**Effective electron mass and minimum direct gap of crystals that contain indium**

So what we're looking at is effective electron mass and minimum direct gap for 14 crystals that contain indium, all calculated with TASK in GPAW. Before these calculations, the crystal structures had already been relaxed with PBEsol.

```
crystal             electron mass (mₑ)  minimum direct gap (eV)
InN (wurtzite)                    0.05                      0.5
AlGaInP3 (P3m1)                   0.19                      2.2
InP (zinc blende)                 0.12                      1.8
ScAlGaInO6 (Cm)                   0.42                      4.8
AlInP2 (P3m1)                     0.41                      2.7
NaInSe2 (R-3m)                    0.42                      2.5
InAs (zinc blende)                0.04                      0.7
In3CuP2Te2 (P-4m2)                0.09                      0.8
Ga2InN3 (I-4m2)                   0.14                      1.6
InAlSb2 (P3m1)                    0.12                      1.3
GaIn2P3 (I-4m2)                   0.15                      2.0
NaInS2 (R-3m)                     0.49                      3.3
NaInO2 (R-3m)                     0.37                      3.9
KInS2 (R-3m)                      0.51                      3.6
```

If you sort by minimum direct gap, you'll see that the effective electron mass mostly goes up along with it, so a larger minimum direct gap tends to come with a larger effective electron mass. If you compare NaInO2 with NaInSe2, it goes against the trend. NaInO2 has the larger minimum direct gap (3.9 eV against 2.5 eV), and still its effective electron mass (0.37 mₑ) is smaller than that of NaInSe2 (0.42 mₑ).

In the series NaInO2 0.37 mₑ, NaInS2 0.49 mₑ, NaInSe2 0.42 mₑ, one element is swapped for the next one down its group, but the effective electron mass doesn't follow a steady direction. Among these crystals, KInS2 has the largest effective electron mass, 0.51 mₑ, while InAs has the smallest, 0.04 mₑ. Take the 3 crystals that contain sodium. Their mean effective electron mass is 0.43 mₑ. For the remaining crystals it's 0.20 mₑ.